The table below gathers 20 crystals of space group P2/m and gives their mean nearest-neighbour distance, Poisson's ratio, transverse speed of sound and bulk modulus, all calculated with PET-OMat-S in UPET. These calculations say nothing about whether each crystal can be made in practice, and a few of them have so far existed only on paper.

\begin{tabular}{lrrrr}
\hline
crystal & mean nearest-neighbour distance (Å) & Poisson's ratio & transverse speed of sound (km/s) & bulk modulus (GPa) \\
\hline
LuScBiP & 2.7978 & 0.35 & 1.7 & 72 \\
LaAlGaAu3 & 2.7892 & 0.34 & 1.8 & 97 \\
AgW3 & 2.7012 & 0.37 & 2.0 & 228 \\
MnFe2Pt3 & 2.6489 & 0.31 & 2.3 & 178 \\
TaNbRu2 & 2.6445 & 0.34 & 2.6 & 232 \\
GaAlSb2 & 2.6282 & 0.26 & 2.3 & 43 \\
Fe2NiPt & 2.5976 & 0.28 & 2.6 & 165 \\
AlCo2Ag3 & 2.5944 & 0.36 & 1.9 & 107 \\
CoNiPt & 2.5462 & 0.30 & 2.6 & 197 \\
Fe2Ni8PdPt & 2.4968 & 0.29 & 2.8 & 171 \\
MnFe2Ni3 & 2.4954 & 0.26 & 2.8 & 119 \\
CoNi2RuSi8 & 2.3433 & 0.38 & 2.8 & 160 \\
Co2NiPtSi8 & 2.3280 & 0.38 & 2.7 & 164 \\
Zr6HfVN8 & 2.2469 & 0.27 & 4.1 & 237 \\
Zr2Hf3TiN6 & 2.2374 & 0.27 & 3.6 & 243 \\
HfTiNbWN4 & 2.1881 & 0.33 & 3.2 & 293 \\
HfTi2TaN4 & 2.1723 & 0.28 & 3.7 & 269 \\
TiNb2N3 & 2.1665 & 0.34 & 3.6 & 270 \\
HfTi5N6 & 2.1249 & 0.26 & 4.7 & 263 \\
Hf3NbO8 & 2.0788 & 0.31 & 3.3 & 207 \\
\hline
\end{tabular}

- As a rule, crystals with a higher transverse speed of sound here have a smaller mean nearest-neighbour distance, though the pattern is not without exceptions.
- Zr6HfVN8 and Hf3NbO8 go against the tendency: Zr6HfVN8 has the higher transverse speed of sound of the two (4.1 km/s against 3.3 km/s), while its mean nearest-neighbour distance is larger (2.2469 Å against 2.0788 Å).
- The 6 crystals in the table that contain nitrogen have a mean transverse speed of sound of 3.8 km/s, compared with 2.4 km/s for the rest.
- The highest transverse speed of sound in the table belongs to HfTi5N6, at 4.7 km/s, while LuScBiP sits at the other end with 1.7 km/s.